**Films with (10-10) faces: density of states near the Fermi level, mean nearest-neighbour distance, net spin moment per atom and work function**

This table gathers 10 films with (10-10) faces and gives the density of states near the Fermi level, mean nearest-neighbour distance, net spin moment per atom and work function of each, as PBE predicts them in the unnamed plane-wave code.

| crystal | crystal structure | film | DOS within 0.2 eV of the Fermi level (states/eV per atom) | mean nearest-neighbour distance (Å) | net moment per atom (μB) | work function (eV) |
|---|---|---|---|---|---|---|
| Lu2Sc4V3N9(10-10) | – | 8 Å, Lu at the surface | 0.4 | 2.06 | 0.06 | 3.4 |
| Zr2VN3(10-10) | – | 8 Å, V at the surface | 0.6 | 2.18 | 0.14 | 3.4 |
| Ti3SeS2(10-10) | – | 8 Å, Se at the surface | 0.9 | 2.43 | 0.27 | 4.0 |
| Co3Mo(10-10) | P6_3/mmc | 8.8 Å | 0.9 | 2.46 | 0.41 | 4.6 |
| Ni(10-10) | hcp | 17.2 Å | 2.0 | 2.46 | 0.66 | 4.9 |
| Ti3TeS2(10-10) | – | 8 Å, Te at the surface | 1.0 | 2.46 | 0.28 | 4.0 |
| FePd(10-10) | R-3m | 6.3 Å | 0.8 | 2.53 | 1.67 | 4.7 |
| FePt(10-10) | R-3m | 6.3 Å | 1.0 | 2.56 | 1.72 | 4.9 |
| TiAgGe(10-10) | – | 12 Å, Ag at the surface | 0.8 | 2.61 | 0.13 | 3.9 |
| Mn3CdTe4(10-10) | P-3m1 | 7.3 Å | 0.6 | 2.79 | 1.55 | 4.7 |

FePt(10-10) has the largest net spin moment per atom in the table, 1.72 μB, while Lu2Sc4V3N9(10-10) has the smallest, 0.06 μB. Crystals with a larger work function mostly have a larger net spin moment per atom as well.

Compare Ni(10-10) with FePd(10-10). The work function is larger for Ni(10-10), 4.9 eV against 4.7 eV, and still the net spin moment per atom of Ni(10-10) is smaller: 0.66 μB against 1.67 μB. The 3 crystals that contain titanium have a mean net spin moment per atom of 0.23 μB, while the others average 0.89 μB.